For 10 crystals of space group P-43m that contain sulfur I computed the band gaps with PBE in Quantum ESPRESSO. The table gives the results. Only the mean atomic mass is not a calculated quantity here, since it follows from the formula.

| crystal | mean atomic mass (u) | band gap (eV) |
|---|---|---|
| Hg4SeS3 | 122 | 0.000 |
| Rb4MoS4 | 63 | 0.371 |
| Cd4Te3S | 108 | 0.499 |
| Cd4TeS3 | 84 | 0.667 |
| Zn4Te3S | 85 | 0.958 |
| Zr3HfS8 | 59 | 0.965 |
| VCu3S4 | 46 | 1.019 |
| Zn4S3O | 47 | 1.069 |
| Cu4SO | 50 | 1.170 |
| Li4SO | 13 | 2.718 |

Broadly, the band gap falls as the mean atomic mass rises across the table, though not in every case. This does not hold for Zn4Te3S and Rb4MoS4. With 85 u against 63 u, Zn4Te3S has the higher mean atomic mass, yet its band gap is larger: 0.958 eV against 0.371 eV. Cu4SO likewise does not follow the tendency when compared with VCu3S4. Its mean atomic mass is higher (50 u versus 46 u), but its band gap is larger (1.170 eV versus 1.019 eV).

PBE tends to give band gaps that are smaller than measured ones.